For each of 8 sulfur vacancies, the table records the outward shift of the neighbours, defect formation energy and maximum shift of a host atom as calculated with PBE+D3(BJ) in VASP 6.6.1.

| crystal | crystal structure | defect | mean outward shift of neighbours (Å) | defect formation energy (eV) | max. shift of a host atom (Å) |
|---|---|---|---|---|---|
| ZrHfSe2S2 | P-3m1 | S vacancy, cell of 23 atoms | 0.08 | 4.0 | 0.084 |
| ZrSnSeS3 | P3m1 | S vacancy (site 2 of 3), cell of 23 atoms | 0.07 | 3.9 | 0.075 |
| WMoSeS3 | P3m1 | S vacancy (site 2 of 6), cell of 35 atoms | −0.05 | 3.5 | 0.050 |
| Nb2SeS3 | P-6m2 | S vacancy (site 1 of 3), cell of 35 atoms | 0.21 | 2.7 | 0.530 |
| ZrSnSe2S2 | Pm | S vacancy (next to 1 Sn and 2 Zr), cell of 23 atoms | 0.37 | 1.8 | 0.488 |
| TiMoS4 | P-6m2 | S vacancy (next to 3 Ti), cell of 23 atoms | 0.22 | 1.8 | 0.579 |
| Sn3SeS5 | P3m1 | S vacancy (site 5 of 5), cell of 35 atoms | 0.01 | 1.8 | 0.691 |
| TiSn2Se5S | P3m1 | S vacancy, cell of 35 atoms | 0.01 | 1.6 | 0.689 |

- Of the crystals listed, the S vacancy in Sn3SeS5 has the largest maximum shift of a host atom, at 0.691 Å, and the S vacancy in WMoSeS3 the smallest, at 0.050 Å.
- On the whole, the maximum shift of a host atom is smaller where the defect formation energy is higher.
- One exception is the S vacancy in ZrHfSe2S2: its defect formation energy of 4.0 eV is higher than the 3.5 eV of the S vacancy in WMoSeS3, but its maximum shift of a host atom, 0.084 Å, is larger than that of the S vacancy in WMoSeS3, 0.050 Å.
- Averaged over the 3 crystals that contain zirconium, the maximum shift of a host atom is 0.216 Å. The remaining crystals average 0.508 Å.